Here are 8 crystals that contain zinc, each with its effective hole mass, effective electron mass and band gap. The numbers come from calculations with PBE, run in Elk 10.4.9. The geometries used here were relaxed in advance with PBEsol.

```json
[
  {"crystal": "ZnSiN2 (R-3m)", "hole mass (mₑ)": 0.68, "electron mass (mₑ)": 0.430, "band gap (eV)": 2.32},
  {"crystal": "ZnGeN2 (R-3m)", "hole mass (mₑ)": 0.63, "electron mass (mₑ)": 0.404, "band gap (eV)": 0.83},
  {"crystal": "ZnPbSeS (P3m1)", "hole mass (mₑ)": 0.49, "electron mass (mₑ)": 0.419, "band gap (eV)": 0.69},
  {"crystal": "MgZnCdS3 (P3m1)", "hole mass (mₑ)": 0.47, "electron mass (mₑ)": 0.191, "band gap (eV)": 1.81},
  {"crystal": "MgZnSe2 (P3m1)", "hole mass (mₑ)": 0.35, "electron mass (mₑ)": 0.136, "band gap (eV)": 1.70},
  {"crystal": "CdZnS2 (P-4m2)", "hole mass (mₑ)": 0.34, "electron mass (mₑ)": 0.152, "band gap (eV)": 1.50},
  {"crystal": "MgZnCdTe3 (P3m1)", "hole mass (mₑ)": 0.24, "electron mass (mₑ)": 0.108, "band gap (eV)": 1.10},
  {"crystal": "Zn3Te2Se (I-4m2)", "hole mass (mₑ)": 0.20, "electron mass (mₑ)": 0.091, "band gap (eV)": 1.12}
]
```

In this table, the band gap and the effective hole mass show no clear relation.